Calculated density of states near the Fermi level and mean nearest-neighbour distance of crystals of two elements

The table lists the density of states near the Fermi level and mean nearest-neighbour distance of 16 crystals of two elements, all calculated with optB88-vdW in VASP.

```
crystal,structure,DOS within 0.2 eV of the Fermi level (states/eV per atom),mean nearest-neighbour distance (Å)
VRu,CsCl type,1.672,2.60
TiCu3,Cu3Au type,1.457,2.67
Zr3Cu,Cu3Au type,1.248,3.04
ZrRh,CsCl type,0.961,2.85
TaMo,Cmmm,0.697,2.76
AlNi2,I4/mmm,0.635,2.45
MnAs,Pnma,0.620,2.36
ReW7,C2/m,0.616,2.74
Ta2H,C2/m,0.535,1.93
Ta3Mo5,Im-3m,0.515,2.78
Ta3Ir,Pm-3n,0.442,2.66
PdBi2,I4/mmm,0.421,3.00
Hf2Ge,I4/mcm,0.398,2.78
ZrRu,CsCl type,0.331,2.83
Cu5Ag,P4/mmm,0.299,2.56
ThRh2,P6_3/mmc,0.291,2.82
```

Sorting the crystals by mean nearest-neighbour distance did not bring the densities of states near the Fermi level into any clear order.